# Table of band gaps for crystals with the fluorite structure

For 7 crystals with the fluorite structure, band gaps were computed using PBE0@PBE in GPAW 26.7.0, and the results are collected below. Relaxation of the structures was done separately, with PBEsol, before the runs listed here. The column for mean atomic mass is taken from the formula of each crystal.

| crystal | band gap (eV) | mean atomic mass (u) |
|---|---|---|
| CaF2 | 10.290 | 26 |
| BaF2 | 9.655 | 58 |
| BaCl2 | 7.664 | 69 |
| CaCl2 | 7.176 | 37 |
| ZrO2 | 6.120 | 41 |
| CdF2 | 5.942 | 50 |
| SnF2 | 5.089 | 52 |

Within this set, the mean atomic mass cannot be read off from the band gap. The band gap ranges from 5.089 eV for SnF2 to 10.290 eV for CaF2.